In the following table I have gathered the mean nearest-neighbour distance and density of states near the Fermi level of 12 single layers that contain sulfur, which were obtained from LDA calculations carried out in VASP 6.6.1.

```
crystal    mean nearest-neighbour distance (Å)  DOS within 0.2 eV of the Fermi level (states/eV per atom)
ReSeS                                   2.4271                                                       0.50
HfSnSe2S2                               2.5640                                                       0.20
MoSnSe2S2                               2.4695                                                       0.59
VPtSn2S8                                2.3708                                                       0.30
Re3WSe4S4                               2.4248                                                       0.34
CoSBr                                   2.2436                                                       0.32
Nb3WSe4S4                               2.4525                                                       0.62
TiSnS4                                  2.4407                                                       0.16
TiTaSnS6                                2.3896                                                       0.19
SnTeS                                   2.7005                                                       0.40
TiTaTe2S2                               2.5201                                                       0.60
HfSnSeS3                                2.5392                                                       0.14
```

For these crystals, the mean nearest-neighbour distance and the density of states near the Fermi level vary without any clear connection to each other. The two ends of the range of mean nearest-neighbour distance are SnTeS, with the largest mean nearest-neighbour distance of 2.7005 Å, and CoSBr, with the smallest mean nearest-neighbour distance of 2.2436 Å.